**Crystals that contain yttrium: minimum direct gap, mean nearest-neighbour distance and effective hole mass**

Listed here are 8 crystals that contain yttrium with their minimum direct gap, mean nearest-neighbour distance and effective hole mass. The values come from calculations with LDA, run in GPAW 26.7.0. The mean atomic mass is not a calculated result. It follows from the chemical formula.

```
crystal           minimum direct gap (eV)  mean nearest-neighbour distance (Å)  hole mass (mₑ)  mean atomic mass (u)
LaYSe3 (P3m1)                       1.535                                 2.86            0.29                    93
LiYSe2 (R-3m)                       2.501                                 2.77            0.58                    63
CsYS2 (R-3m)                        2.373                                 2.89            0.53                    71
YScAlN3 (Imm2)                      0.935                                 2.13            0.42                    34
YScTa2O8 (P2)                       4.201                                 1.94            1.83                    52
YGaP2 (P3m1)                        1.155                                 2.44            1.25                    55
YGaN2 (I-42d)                       2.636                                 2.04            1.01                    47
LuY2ScO6 (P-6m2)                    3.204                                 2.10            1.09                    49
```

In most cases, a crystal whose mean nearest-neighbour distance is larger also has a higher mean atomic mass. YScAlN3 runs against this tendency: its mean nearest-neighbour distance of 2.13 Å is larger than that of YScTa2O8 (1.94 Å), yet its mean atomic mass, 34 u, is lower than the 52 u of YScTa2O8. In this set the mean nearest-neighbour distance is largest for CsYS2 (2.89 Å) and smallest for YScTa2O8 (1.94 Å). Such calculations leave open whether every crystal here can be made. Several are known only on paper.